**Results: surface energy and mean nearest-neighbour distance of films with (001) faces that contain silicon**

The values of surface energy and mean nearest-neighbour distance shown here for 6 films with (001) faces that contain silicon come from LDA calculations carried out in SIESTA.

| crystal | crystal structure | film | surface energy (J/m²) | mean nearest-neighbour distance (Å) |
|---|---|---|---|---|
| SiO2(001) | rutile | 4.0 Å | 3.733 | 1.65 |
| Co2SiGe(001) | P2_1 | 9.0 Å | 2.458 | 2.26 |
| NiSi(001) | P2_13 | 6.8 Å | 1.362 | 2.28 |
| PdSi(001) | P4/nmm | 15.1 Å | 1.466 | 2.43 |
| TiSi2(001) | Fddd | 10.7 Å | 2.313 | 2.50 |
| BaSi(001) | Cmcm | 16.4 Å | 0.750 | 2.86 |

Crystals with a larger mean nearest-neighbour distance mostly show a lower surface energy, with some exceptions. One exception is TiSi2(001) against NiSi(001): TiSi2(001) has the larger mean nearest-neighbour distance (2.50 Å against 2.28 Å), yet its surface energy is higher, at 2.313 J/m² compared with 1.362 J/m². In this set, SiO2(001) has the smallest mean nearest-neighbour distance, at 1.65 Å, and BaSi(001) the largest mean nearest-neighbour distance, at 2.86 Å.